Calculated longitudinal speed of sound and lattice parameter a for crystals of space group Fm-3m that contain oxygen

The numbers below are calculated, not measured: longitudinal speed of sound and lattice parameter a for 12 crystals of space group Fm-3m that contain oxygen, obtained with PBEsol in VASP.

| crystal | longitudinal speed of sound (km/s) | a (Å) |
|---|---|---|
| CsKBi2O6 | 5.10 | 8.552 |
| Ba2MnTeO6 | 5.22 | 8.167 |
| Ba2FeWO6 | 5.69 | 8.050 |
| BaNb2PbO6 | 5.98 | 8.109 |
| Ca2ZnWO6 | 6.21 | 7.833 |
| BaCaSn2O6 | 6.68 | 8.153 |
| K2NbBiO6 | 6.90 | 8.152 |
| BaSrNb2O6 | 6.99 | 8.091 |
| Ba2TiSiO6 | 7.49 | 7.735 |
| Ca2TaAlO6 | 7.70 | 7.668 |
| K2TaVO6 | 7.75 | 7.772 |
| Ca2NbAlO6 | 8.68 | 7.656 |

The lattice parameter a ranges from 7.656 Å for Ca2NbAlO6 up to 8.552 Å for CsKBi2O6. On the whole, lattice parameter a and longitudinal speed of sound move in opposite directions here. Where the lattice parameter a is larger, the longitudinal speed of sound is usually lower. Compare BaCaSn2O6 with Ba2FeWO6. Although BaCaSn2O6 has the larger lattice parameter a, 8.153 Å against 8.050 Å, its longitudinal speed of sound of 6.68 km/s is higher than that of Ba2FeWO6, 5.69 km/s. The mean lattice parameter a is 7.828 Å for the 4 crystals that contain calcium and 8.079 Å for all the others.